A table of crystals of space group Pm with their Poisson's ratio and volume per atom

The table below lists the Poisson's ratio and volume per atom of 10 crystals of space group Pm, as calculated with rVV10 in the unnamed code. The mean atomic mass in the table is not a result of the calculations. It follows directly from the chemical formula.

```
crystal     mean atomic mass (u)  Poisson's ratio  volume per atom (Å³)
Pb4TeSeS2                  137.4           0.3083                 30.93
Ge3SnTeSe3                  87.6           0.2925                 27.27
Ge2SnPbSe4                  98.4           0.2884                 27.28
GePb3Se4                   126.3           0.2865                 30.85
Sn4TeSeS2                   93.2           0.2778                 29.09
Ge4TeSeS2                   70.2           0.2765                 25.14
Ge3PbSe4                    92.6           0.2715                 27.35
Ga4Te3Se                    92.6           0.2652                 30.20
Al4Si4TeS3                  37.0           0.2645                 23.60
Al4Si4Te3S                  52.9           0.2539                 26.51
```

A higher Poisson's ratio is generally accompanied by a higher mean atomic mass in this table. The tendency does not hold in every case. Compare Ge3SnTeSe3 and Sn4TeSeS2: the former has the higher Poisson's ratio (0.2925 against 0.2778), but its mean atomic mass is lower (87.6 u against 93.2 u). The Poisson's ratio hardly distinguishes Ga4Te3Se (0.2652) from Al4Si4TeS3 (0.2645). The mean atomic mass, however, does: 92.6 u for Ga4Te3Se, 37.0 u for Al4Si4TeS3. The series Ge4TeSeS2 0.2765, Sn4TeSeS2 0.2778, Pb4TeSeS2 0.3083 differs only in one element, taken from successive rows of the same group. Along it, the Poisson's ratio increases throughout.